Calculated maximum atomic spin moments are given here for 10 crystals of space group Amm2. The method is r2SCAN, and the program is VASP. These calculations start from structures relaxed with PBE. Unlike the other columns, the mean atomic mass follows directly from the formula.

| crystal | max. spin moment of an atom (μB) | mean atomic mass (u) |
|---|---|---|
| Ba4Nb2AlFeO12 | 4.081 | 50.5 |
| Fe4O3F5 | 4.051 | 30.5 |
| Mn5NiGeSn | 3.265 | 65.6 |
| FePdB2 | 2.026 | 46.0 |
| FePtB2 | 1.854 | 68.1 |
| FeNiB2 | 1.644 | 34.0 |
| Al4Co2NiPt | 1.172 | 59.9 |
| CdCuSn2O4 | 0.586 | 59.7 |
| MgCuO2 | 0.496 | 30.0 |
| IrWO5 | 0.001 | 65.2 |

At 4.081 μB, Ba4Nb2AlFeO12 has the largest maximum atomic spin moment in the table. At the other end stands IrWO5, with 0.001 μB. In this table the mean atomic mass and the maximum atomic spin moment show no clear relation. These results say nothing about whether each crystal can be synthesized. Some of the crystals exist only on paper.